So what's in the table: 15 crystals of the Cu3Au type, with mean nearest-neighbour distance and Fermi velocity for each, worked out using rev-vdW-DF2 in CP2K.

```
crystal  mean nearest-neighbour distance (Å)  mean Fermi velocity (×10⁵ m/s)
LaPd3                                   2.99                           7.445
TaRh3                                   2.74                           5.245
Sc3Zn                                   3.09                           1.753
LuMg3                                   3.25                           5.247
Mg3Zn                                   3.08                          11.346
Cu3Pt                                   2.64                           5.990
HfRh3                                   2.78                           4.214
LuIn3                                   3.24                           7.949
ScPd3                                   2.82                           3.668
ZrPd3                                   2.83                           2.564
YPt3                                    2.90                           3.936
Pd3Pb                                   2.91                           2.300
Ti3Nb                                   2.90                           3.477
AlIr3                                   2.72                           3.313
ZnPt3                                   2.77                           4.365
```

If you try to line up mean nearest-neighbour distance against Fermi velocity here, no pattern really shows up. The range of mean nearest-neighbour distance runs from 2.64 Å for Cu3Pt up to 3.25 Å for LuMg3. With mean nearest-neighbour distance at 3.09 Å and 3.08 Å, Sc3Zn and Mg3Zn are practically twins there, but not in Fermi velocity, where they have 1.753 ×10⁵ m/s and 11.346 ×10⁵ m/s.